# Calculated density, minimum direct gap and effective electron mass for crystals of space group R3

This table covers 10 crystals of space group R3. Their density, minimum direct gap and effective electron mass were calculated in Quantum ESPRESSO 7.5 at the PBEsol level. Some of these crystals exist only on paper, and calculations like these cannot tell which ones can be made.

<table>
<tr><th>crystal</th><th>density (g/cm³)</th><th>minimum direct gap (eV)</th><th>electron mass (mₑ)</th></tr>
<tr><td>Mg2VBO6</td><td>3.604</td><td>3.070</td><td>2.852</td></tr>
<tr><td>NaLiTiMoO6</td><td>4.154</td><td>2.441</td><td>1.378</td></tr>
<tr><td>CsZnAs3O6</td><td>4.307</td><td>2.968</td><td>0.883</td></tr>
<tr><td>LiTa2CuO6</td><td>8.200</td><td>1.166</td><td>0.832</td></tr>
<tr><td>GaIn2BiO6</td><td>7.978</td><td>2.386</td><td>0.530</td></tr>
<tr><td>B6PN5</td><td>3.376</td><td>3.814</td><td>0.408</td></tr>
<tr><td>LaAlGa2O6</td><td>6.167</td><td>3.205</td><td>0.324</td></tr>
<tr><td>MgCdSn2O6</td><td>6.452</td><td>1.814</td><td>0.226</td></tr>
<tr><td>Zn2GeSnO6</td><td>6.659</td><td>1.442</td><td>0.201</td></tr>
<tr><td>Al3GaSe6</td><td>5.035</td><td>0.767</td><td>0.072</td></tr>
</table>

As the minimum direct gap rises, the density mostly drops, though not in every case. Compare GaIn2BiO6 and Al3GaSe6: GaIn2BiO6 has the larger minimum direct gap, 2.386 eV against 0.767 eV, yet its density of 7.978 g/cm³ is higher than the 5.035 g/cm³ found for Al3GaSe6. Another exception is LaAlGa2O6. Compared with NaLiTiMoO6, it has a larger minimum direct gap, 3.205 eV against 2.441 eV, yet a density that is higher, 6.167 g/cm³ against 4.154 g/cm³. Of all entries, B6PN5 has the largest minimum direct gap, at 3.814 eV, and Al3GaSe6 the smallest, at 0.767 eV.